## Band gap and effective electron mass of crystals of three elements

The band gap and effective electron mass below are computed values. We got them with GLLB-SC in GPAW, for 6 crystals of three elements. Structures first, then these numbers. The structures were relaxed with PBE+D3(BJ). The mean atomic mass is just the formula, worked out. No calculation needed.

```
crystal,mean atomic mass (u),band gap (eV),electron mass (mₑ)
AlB2N3 (P6_3/mmc),15.1,5.27,1.0
ZnPbI4 (P3m1),130.0,2.18,0.5
HfSnS4 (P3m1),70.9,2.01,0.6
ZrSnS4 (P3m1),56.4,1.92,0.6
W4TeS7 (Cm),90.6,1.39,0.6
TiSnS4 (P3m1),49.1,1.05,0.8
```

The effective electron mass runs from 0.5 mₑ for ZnPbI4 up to 1.0 mₑ for AlB2N3. Now compare the effective electron mass with the mean atomic mass. A larger effective electron mass mostly comes with a lower mean atomic mass.